How crystals that contain cadmium compare: band gap and volume per atom

The unnamed code was used to compute the band gap and volume per atom of 19 crystals that contain cadmium with r2SCAN+D4. The table collects the results. The mean atomic mass is simply worked out from the chemical formula, not from the calculations.

| crystal | structure | band gap (eV) | volume per atom (Å³) | mean atomic mass (u) |
|---|---|---|---|---|
| CdO2 | Pa-3 | 1.9 | 12.39 | 48 |
| CdHgTeSe | R3m | 0.0 | 31.91 | 130 |
| CdF2 | fluorite | 3.8 | 12.95 | 50 |
| Cd3Hg3Te3SeS2 | Cm | 0.0 | 30.66 | 122 |
| ZnCd3O4 | C2/m | 0.3 | 12.07 | 58 |
| Cd3Hg3Te3Se2S | Cm | 0.0 | 31.27 | 126 |
| CdSe | P4/nmm | 1.4 | 25.06 | 96 |
| Cd3As2 | Pn-3m | 0.0 | 25.64 | 97 |
| MgZnCd2Te4 | Pm | 1.6 | 32.73 | 103 |
| CdBrCl | Cm | 3.6 | 27.39 | 76 |
| GaCdCuS3 | Cm | 0.7 | 20.43 | 57 |
| MgCd5Te4Se2 | P3m1 | 0.9 | 32.41 | 105 |
| GaInCdO4 | Imma | 1.7 | 12.50 | 52 |
| Mg4ZnCdSe6 | P3m1 | 2.1 | 25.85 | 62 |
| ZnCdO2 | P3m1 | 0.4 | 13.78 | 52 |
| Mg5CdAs4 | P-42m | 0.7 | 23.50 | 53 |
| Cd2SeS | I-42d | 1.3 | 26.74 | 84 |
| Mg2Cd3Te5 | I-4m2 | 1.9 | 34.23 | 102 |
| Mg3Cd3As4 | P-43m | 0.4 | 24.12 | 71 |

The volume per atom and the mean atomic mass tend to rise together. Where the volume per atom is larger, the mean atomic mass is usually higher too. The tendency does not hold for Mg2Cd3Te5 and Cd3Hg3Te3Se2S. With 34.23 Å³ against 31.27 Å³, Mg2Cd3Te5 has the larger volume per atom, but with 102 u against 126 u, its mean atomic mass is lower.

The volume per atom ranges from 12.07 Å³ for ZnCd3O4 up to 34.23 Å³ for Mg2Cd3Te5. On average, the volume per atom is 12.69 Å³ for the 4 crystals that contain oxygen, and 26.99 Å³ for the others. By volume per atom, Cd3As2 and Mg4ZnCdSe6 are almost twins, at 25.64 Å³ and 25.85 Å³. By mean atomic mass they are not. It is 97 u for Cd3As2 and 62 u for Mg4ZnCdSe6.